The table lists 14 crystals that contain nickel with their mean nearest-neighbour distance and Young's modulus, calculated with PBEsol in the unnamed plane-wave code.

| crystal | structure | mean nearest-neighbour distance (Å) | Young's modulus (GPa) |
|---|---|---|---|
| NiPt2Sn | P4/mmm | 2.7635 | 217.0 |
| NiRu2Si6 | I4/mmm | 2.3799 | 107.6 |
| TaNiSi4 | R-3m | 2.3483 | 191.2 |
| InNi4Ge3 | Im-3m | 2.5779 | 67.9 |
| Al4NiPt2Ru | Pmmm | 2.5571 | 175.7 |
| NiSi | Pnma | 2.2635 | 222.3 |
| NiSe2 | Pnnm | 2.4095 | 97.4 |
| ScNi2 | cubic Laves | 2.5468 | 186.4 |
| Co2NiRuSi8 | Pmmm | 2.3139 | 173.8 |
| Al2CoNi | P4/mmm | 2.4648 | 190.0 |
| Al3NiPtIr | P4mm | 2.5478 | 200.9 |
| NiCuPdSn | Pmmm | 2.6548 | 160.7 |
| Ni2PtSi2Ge | Pmm2 | 2.3193 | 156.9 |
| Fe4Co3Ni | Im-3m | 2.4248 | 177.3 |

Sorting the crystals by Young's modulus gives no clear pattern in their mean nearest-neighbour distance. NiSi has the highest Young's modulus in the table, 222.3 GPa, and InNi4Ge3 the lowest, 67.9 GPa.